### Shear modulus and volume per atom of crystals that contain gallium, calculated values

The table below lists the shear modulus and volume per atom of 8 crystals that contain gallium. I calculated all values with PBE+rVV10L in VASP.

```
crystal             shear modulus (GPa)  volume per atom (Å³)
GaN (zinc blende)                102.75                  11.7
Sc3GaC (Pm-3m)                    88.03                  17.9
GaP (zinc blende)                 51.15                  20.6
Ga2AsP (P-4m2)                    45.81                  21.9
GaAs (zinc blende)                40.46                  23.4
Sc3GaSi (Pm-3m)                   40.16                  24.3
Sc3GaGe (Pm-3m)                   37.83                  25.0
GaSb (zinc blende)                28.09                  29.5
```

The ranking by volume per atom is precisely the reverse of the ranking by shear modulus. Among these crystals, the volume per atom of GaSb is largest, at 29.5 Å³, while that of GaN is smallest, at 11.7 Å³.